Gap between filled and empty levels and change in volume per atom of point defects in crystals that contain potassium from calculation

For 7 point defects in crystals that contain potassium, the gap between filled and empty levels and change in volume per atom given below were calculated with r2SCAN+D3(BJ)-ATM using the unnamed plane-wave code.

```
crystal     crystal structure                      defect  gap between filled and empty levels (eV)  change in volume (%)
KMo3Se3                P6_3/m   P-doped, cell of 28 atoms                                     0.000                  −0.3
KNbO3                    P4mm  Cl-doped, cell of 40 atoms                                     0.000                   5.5
K2TaNbO6               P4/mmm  Ru-doped, cell of 40 atoms                                     0.827                  −1.0
KClO3                  P2_1/m  Te-doped, cell of 40 atoms                                     1.035                   2.4
K2PtCl4                P4/mmm  Pd-doped, cell of 28 atoms                                     1.682                   0.1
K3NaSe2O8               P-3m1  Te-doped, cell of 42 atoms                                     4.109                   1.7
KZn2BBr2O3                R32  Cd-doped, cell of 63 atoms                                     4.166                   1.0
```

Sorting the crystals by change in volume per atom gives no clear pattern in their gap between filled and empty levels.